### Table of maximum gap near the Fermi level and substitution energy for point defects in crystals that contain zinc

The following 10 point defects in crystals that contain zinc were calculated with PBE, using SIESTA. For each crystal the table shows the maximum gap near the Fermi level and substitution energy.

```
crystal     crystal structure                      defect  max. gap near the Fermi level (eV)  substitution energy (eV)
Zn3CdO4                    Cm   Y-doped, cell of 32 atoms                                0.57                    -4.254
ZnCdSeS                  P3m1  Al-doped, cell of 32 atoms                                1.11                    -0.074
MgZn2O3                Cmc2_1  La-doped, cell of 24 atoms                                1.36                     0.213
ZnO                 rock salt  Ga-doped, cell of 32 atoms                                0.58                     0.489
ZnCd3Se4                P-43m  Ga-doped, cell of 32 atoms                                0.57                     0.611
MgZnCd2Te4                I-4  Al-doped, cell of 32 atoms                                1.08                     0.853
ZnTe              zinc blende  Au-doped, cell of 32 atoms                                1.04                     1.595
ZnSiN2                   P3m1  Ge-doped, cell of 36 atoms                                0.75                     4.177
MgZn2CdO4                P3m1   N-doped, cell of 32 atoms                                0.44                     4.357
LiZnN            half-Heusler  Hg-doped, cell of 48 atoms                                0.70                     4.547
```

Sorting the table by substitution energy does not bring the maximum gap near the Fermi level into any recognizable order. Looking at the maximum gap near the Fermi level column, the largest value is 1.36 eV for La-doped MgZn2O3 and the smallest is 0.44 eV for N-doped MgZn2CdO4.